## Calculated elastic constant C33, volume per atom and elastic constant C13 of elemental crystals

This table holds elastic constant C33, volume per atom and elastic constant C13 for 14 elemental crystals. The calculations used PBE as implemented in VASP.

| crystal | structure | C33 (GPa) | volume per atom (Å³) | C13 (GPa) |
|---|---|---|---|---|
| Te | P3_121 | 63 | 35.06 | 19.62 |
| Sb | R-3m | 36 | 31.77 | 19.99 |
| Cd | R-3m | 30 | 23.64 | 29.88 |
| Zr | P6/mmm | 196 | 23.13 | 47.43 |
| Ti | P6/mmm | 248 | 17.06 | 51.54 |
| Zr | hcp | 165 | 23.39 | 66.05 |
| Cu | hcp | 246 | 12.01 | 85.63 |
| Nb | P6/mmm | 356 | 18.43 | 91.13 |
| Au | hcp | 182 | 18.01 | 110.91 |
| Ni | hcp | 336 | 10.92 | 122.69 |
| Au | I4/mmm | 154 | 17.93 | 135.40 |
| Pt | fcc | 307 | 15.61 | 220.44 |
| Ir | fcc | 587 | 14.52 | 232.63 |
| Ir | hcp | 595 | 14.58 | 234.08 |

The volume per atom and the elastic constant C13 mostly run against each other: a larger volume per atom usually means a lower elastic constant C13. Not all crystals follow this. Au (I4/mmm) has a larger volume per atom than Cu, 17.93 Å³ against 12.01 Å³. Its elastic constant C13, 135.40 GPa, is still higher than the 85.63 GPa of Cu.

A further case is Nb against Ti. With 18.43 Å³, Nb's volume per atom is larger than the 17.06 Å³ of Ti. Even so, Nb's elastic constant C13 of 91.13 GPa is higher than the 51.54 GPa of Ti. The largest volume per atom is found for Te (35.06 Å³), the smallest volume per atom for Ni (10.92 Å³).